Listed below are 12 crystals that contain titanium together with their maximum zone-centre phonon frequency without LO shift, volume per atom and density, as calculated in the unnamed code at the r2SCAN level. We include the mean atomic mass for comparison, but it is derived from the formula rather than from the calculations.

```json
[
  {"crystal": "TiVC2", "structure": "P-6m2", "mean atomic mass (u)": 30.7, "max. phonon at Γ, no LO shift (cm⁻¹)": 741, "volume per atom (Å³)": 11.197, "density (g/cm³)": 4.55},
  {"crystal": "SrCaTi2O6", "structure": "Amm2", "mean atomic mass (u)": 31.9, "max. phonon at Γ, no LO shift (cm⁻¹)": 788, "volume per atom (Å³)": 11.775, "density (g/cm³)": 4.50},
  {"crystal": "TiBiO3", "structure": "cubic perovskite", "mean atomic mass (u)": 61.0, "max. phonon at Γ, no LO shift (cm⁻¹)": 527, "volume per atom (Å³)": 12.219, "density (g/cm³)": 8.29},
  {"crystal": "MgZrTiO5", "structure": "Cmc2_1", "mean atomic mass (u)": 30.4, "max. phonon at Γ, no LO shift (cm⁻¹)": 755, "volume per atom (Å³)": 12.403, "density (g/cm³)": 4.07},
  {"crystal": "BaSrTi2O6", "structure": "Amm2", "mean atomic mass (u)": 41.7, "max. phonon at Γ, no LO shift (cm⁻¹)": 722, "volume per atom (Å³)": 12.459, "density (g/cm³)": 5.55},
  {"crystal": "BaHfTiSnO6", "structure": "F-43m", "mean atomic mass (u)": 57.8, "max. phonon at Γ, no LO shift (cm⁻¹)": 816, "volume per atom (Å³)": 13.277, "density (g/cm³)": 7.23},
  {"crystal": "ZrTiN", "structure": "Pmn2_1", "mean atomic mass (u)": 51.0, "max. phonon at Γ, no LO shift (cm⁻¹)": 571, "volume per atom (Å³)": 14.207, "density (g/cm³)": 5.96},
  {"crystal": "TiPd3", "structure": "Cu3Au type", "mean atomic mass (u)": 91.8, "max. phonon at Γ, no LO shift (cm⁻¹)": 215, "volume per atom (Å³)": 14.746, "density (g/cm³)": 10.34},
  {"crystal": "TiAl", "structure": "CsCl type", "mean atomic mass (u)": 37.4, "max. phonon at Γ, no LO shift (cm⁻¹)": 330, "volume per atom (Å³)": 15.958, "density (g/cm³)": 3.89},
  {"crystal": "HfTi3Ge2", "structure": "I4mm", "mean atomic mass (u)": 77.9, "max. phonon at Γ, no LO shift (cm⁻¹)": 333, "volume per atom (Å³)": 16.953, "density (g/cm³)": 7.63},
  {"crystal": "TiAg", "structure": "P4/nmm", "mean atomic mass (u)": 77.9, "max. phonon at Γ, no LO shift (cm⁻¹)": 301, "volume per atom (Å³)": 17.132, "density (g/cm³)": 7.55},
  {"crystal": "TiS2", "structure": "Pca2_1", "mean atomic mass (u)": 37.3, "max. phonon at Γ, no LO shift (cm⁻¹)": 402, "volume per atom (Å³)": 17.431, "density (g/cm³)": 3.56}
]
```

There is a tendency, rather than a strict rule, for a higher density to accompany a higher mean atomic mass. One case running against this is TiVC2, whose density (4.55 g/cm³) exceeds that of TiAl (3.89 g/cm³) while its mean atomic mass (30.7 u) is lower than that of TiAl (37.4 u). It may seem odd that TiAl, with the heavier atoms, is less dense than TiVC2. The explanation is simply that its atoms take up more room (15.958 Å³ against 11.197 Å³), and density is mean atomic mass over volume per atom. The density ranges from 3.56 g/cm³ for TiS2 up to 10.34 g/cm³ for TiPd3.